Crystals that contain silver: calculated elastic constant C33, elastic constant C13 and shear modulus

This table gathers calculated values of elastic constant C33, elastic constant C13 and shear modulus for 11 crystals that contain silver. The calculations used PBEsol and were run in VASP 6.6.1.

```
crystal     structure  C33 (GPa)  C13 (GPa)  shear modulus (GPa)
Co2NiAg        P4/mmm        259        146                81.24
LiAgCl2           R3m         46         25                 4.50
CdAg2SnTe4      I-42m         55         39                13.26
CuAgBi2O4       P-6m2        201         94                18.25
AlAgSe2          R-3m        234         34                14.89
AgInTe2         I-42d         56         39                14.39
InAgPt2        P4/mmm        243        162                63.80
Ta2Ag3         I4/mmm        218        134                49.30
KAgMo2C2        P-6m2        217         70                50.15
CrAgS2          P-3m1        137         80                16.63
Cs2ScAgCl6     P4/mmm         25         11                13.01
```

As a general tendency, the shear modulus is higher in crystals whose elastic constant C13 is higher. The trend does not hold for CuAgBi2O4 and KAgMo2C2. Although CuAgBi2O4 has the higher elastic constant C13 (94 GPa versus 70 GPa), its shear modulus of 18.25 GPa is lower than the 50.15 GPa of KAgMo2C2. The shear modulus ranges from 4.50 GPa for LiAgCl2 to 81.24 GPa for Co2NiAg.